The mean nearest-neighbour distance and density of states near the Fermi level in this table rest on calculations with PBE in Quantum ESPRESSO and cover 9 films with (111) faces.

| crystal | crystal structure | film | mean nearest-neighbour distance (Å) | DOS within 0.2 eV of the Fermi level (states/eV per atom) |
|---|---|---|---|---|
| Ag(111) | fcc | 4.8 Å | 2.9077 | 0.303 |
| Au(111) | fcc | 12.0 Å | 2.9350 | 0.313 |
| Al(111) | fcc | 16.3 Å | 2.8539 | 0.439 |
| CoSi2(111) | fluorite | 12.4 Å | 2.3011 | 0.535 |
| Nb2Rh3Ir3(111) | – | 9 Å, Rh at the surface | 2.6376 | 0.900 |
| Co3W(111) | Cu3Au type | 8.3 Å | 2.4363 | 1.046 |
| GaFe3(111) | Cu3Au type | 4.2 Å | 2.4566 | 1.137 |
| La3Ga(111) | Cu3Au type | 8.6 Å | 3.3062 | 1.286 |
| Ru(111) | fcc | 4.4 Å | 2.5361 | 1.440 |

The table reveals no clear link between the density of states near the Fermi level and the mean nearest-neighbour distance. Of all entries, Ru(111) has the highest density of states near the Fermi level (1.440 states/eV per atom) and Ag(111) the lowest density of states near the Fermi level (0.303 states/eV per atom).